I run PBE calculations in the unnamed code for 12 crystals that contain nitrogen, and the table shows the resulting density of states near the Fermi level and elastic constant C11.

| crystal | DOS within 0.2 eV of the Fermi level (states/eV per atom) | C11 (GPa) |
|---|---|---|
| Sc6Cr2CN (Fm-3m) | 1.13 | 141.00 |
| MoN (WC type) | 0.56 | 604.75 |
| Ta2WN3 (P-62m) | 0.50 | 466.81 |
| In2CN (R-3m) | 0.44 | 237.10 |
| ZrHfNbN3 (P3m1) | 0.37 | 462.13 |
| ZrHfCrN3 (I4mm) | 0.34 | 411.18 |
| Nb2CrWN2 (P4mm) | 0.33 | 533.34 |
| NbMo3C2N2 (P3m1) | 0.28 | 576.08 |
| TaNbN2 (P-3m1) | 0.27 | 494.66 |
| LiPbN (P4_2/mmc) | 0.24 | 100.64 |
| Sc5PN4 (R-3m) | 0.17 | 307.95 |
| TaN (NiAs type) | 0.17 | 637.81 |

The mean density of states near the Fermi level is 0.62 states/eV per atom among the crystals that contain carbon (there are 3) and 0.33 states/eV per atom among the others. Here the density of states near the Fermi level and the elastic constant C11 seem unrelated, at least in any way the table makes clear.